**Minimum direct gap, electron affinity and ionisation energy for a set of films with (11-20) faces**

For 7 films with (11-20) faces I computed the minimum direct gap, electron affinity and ionisation energy with AM05 in SIESTA, and the results are collected in the table below. These calculations start from structures that had already been relaxed with PBEsol.

\begin{tabular}{lrrrrr}
\hline
crystal & crystal structure & film & minimum direct gap (eV) & electron affinity (eV) & ionisation energy (eV) \\
\hline
K5Br2Cl3(11-20) & R-3m & 9.0 Å & 4.6 & 0.7 & 5.4 \\
SrZn2Sb2(11-20) & P-3m1 & 6.7 Å & 0.9 & 2.9 & 3.5 \\
Cd2Hg2Te3Se(11-20) & P3m1 & 11.3 Å & 1.1 & 4.1 & 5.2 \\
ScZn2Te3H(11-20) & P-6m2 & 7.8 Å & 0.8 & 4.3 & 5.1 \\
Ge3TeSeS(11-20) & P3m1 & 4.0 Å & 1.2 & 3.8 & 4.9 \\
SiGeSn2(11-20) & R3m & 4.2 Å, H-capped & 2.0 & 3.0 & 4.8 \\
In2AsN(11-20) & P3m1 & 5.8 Å & 0.7 & 4.4 & 4.8 \\
\hline
\end{tabular}

As a rough rule in this table, the minimum direct gap is smaller for crystals whose electron affinity is larger, although not every pair follows it. One pair that goes against the trend is Ge3TeSeS(11-20) and SrZn2Sb2(11-20). The electron affinity is 3.8 eV for Ge3TeSeS(11-20) and 2.9 eV for SrZn2Sb2(11-20), while the minimum direct gap is 1.2 eV and 0.9 eV, so the minimum direct gap of Ge3TeSeS(11-20) is larger despite its larger electron affinity.

In2AsN(11-20) has the largest electron affinity in the table at 4.4 eV, while K5Br2Cl3(11-20) has the smallest at 0.7 eV. The 3 crystals that contain tellurium have a mean electron affinity of 4.1 eV, against 2.8 eV for the rest.